**Calculated surface energy, ionisation energy, band gap and electron affinity for films with (101) faces**

We calculated surface energy, ionisation energy, band gap and electron affinity for 12 films with (101) faces. The method was PBEsol and the program was GPAW. The results are collected in the table below.

| crystal | crystal structure | film | surface energy (J/m²) | ionisation energy (eV) | band gap (eV) | electron affinity (eV) |
|---|---|---|---|---|---|---|
| BaSrCl4(101) | P4/mmm | 4.1 Å | 0.21 | 7.018 | 4.995 | 2.02 |
| KInTe2(101) | I4/mcm | 8.3 Å | 0.37 | 4.723 | 1.297 | 3.43 |
| SrCaF4(101) | P4/mmm | 12.9 Å | 0.38 | 7.777 | 6.505 | 1.27 |
| KAlTe2(101) | I4/mcm | 10.7 Å | 0.38 | 4.789 | 1.897 | 2.89 |
| GaTlTe2(101) | I4/mcm | 10.5 Å | 0.38 | 4.655 | 0.454 | 4.20 |
| NaGaTe2(101) | I4/mcm | 13.0 Å | 0.41 | 4.956 | 0.831 | 4.13 |
| InTlTe2(101) | I4/mcm | 10.8 Å | 0.41 | 4.674 | 0.531 | 4.14 |
| NaInTe2(101) | I4/mcm | 8.1 Å | 0.42 | 4.968 | 1.081 | 3.89 |
| Bi2SO2(101) | I4/mmm | 7.3 Å | 0.62 | 4.728 | 1.953 | 2.77 |
| BaZn2As2(101) | I4/mmm | 11.7 Å | 0.64 | 4.436 | 0.304 | 4.13 |
| TiO2(101) | P4_2/mnm | 9.9 Å | 1.19 | 6.760 | 2.032 | 4.73 |
| SiO2(101) | rutile | 11.3 Å | 2.19 | 7.015 | 3.830 | 3.19 |

On the whole, a larger band gap goes with a higher ionisation energy in this table. A few crystals may not follow this. Bi2SO2(101) and NaInTe2(101) go against this tendency. Bi2SO2(101) has the larger band gap of the two (1.953 eV and 1.081 eV), but its ionisation energy of 4.728 eV is lower than that of NaInTe2(101), which is 4.968 eV.

Of all the crystals here, SrCaF4(101) has the largest band gap, with 6.505 eV. The smallest band gap is found for BaZn2As2(101), with 0.304 eV. For the band gap, a mean of 1.015 eV holds for the 6 crystals that contain tellurium, and a mean of 3.270 eV for the others.